**Crystals that contain magnesium compared by volume per atom and density**

Calculations with PBE, run in VASP 6.6.1, supplied the volume per atom and density of the 10 crystals that contain magnesium collected in the table below. The mean atomic mass does not come from the calculations at all but simply from the composition in the formula.

| crystal | structure | volume per atom (Å³) | mean atomic mass (u) | density (g/cm³) |
|---|---|---|---|---|
| Mg2AuW | P-6m2 | 17.6 | 107 | 10.10 |
| MgW | C2/m | 17.1 | 104 | 10.09 |
| DyMgF | P3m1 | 21.1 | 69 | 5.41 |
| Mg3Hf | Pmm2 | 21.8 | 63 | 4.79 |
| BaNaMg6 | Amm2 | 28.9 | 38 | 2.19 |
| MgS3 | P6_3/mmc | 17.3 | 30 | 2.89 |
| MgS | CsCl type | 17.5 | 28 | 2.68 |
| MgBe3Ge | P6/mmm | 19.7 | 25 | 2.09 |
| MgO | P4_132 | 19.6 | 20 | 1.71 |
| MgO3 | P6_3/mmc | 12.7 | 18 | 2.36 |

MgO3 has the smallest volume per atom in the table (12.7 Å³), and BaNaMg6 the largest (28.9 Å³). No consistent relation between the mean atomic mass and the volume per atom emerges from these values.